# Table of minimum direct gaps for crystals that contain oxygen

The table contains 9 crystals that contain oxygen together with their minimum direct gaps, which were calculated with PBE in CP2K. All crystals had first been relaxed with PBEsol, and these structures were then used for the calculations. The mean atomic mass in the table was not a result of the calculations but followed directly from the formula of each crystal.

| crystal | structure | mean atomic mass (u) | minimum direct gap (eV) |
|---|---|---|---|
| Ta3AgO8 | Pmmn | 64.9 | 1.58 |
| BaSrZrPbO6 | Pmmm | 61.9 | 2.01 |
| HfSnO4 | P2_12_12 | 60.2 | 3.08 |
| LuSc2BiO6 | P4/mmm | 57.0 | 1.31 |
| Ce2SnO6 | P-3m1 | 55.0 | 1.89 |
| KTaO3 | Cmcm | 53.6 | 4.22 |
| SrSc2HfO6 | R32 | 45.2 | 3.03 |
| Zr2HfTiO8 | Pm | 44.7 | 3.06 |
| LiNbO2 | P6_3/mmc | 33.0 | 1.70 |

Sorting the crystals by minimum direct gap did not bring them into any recognisable order of mean atomic mass.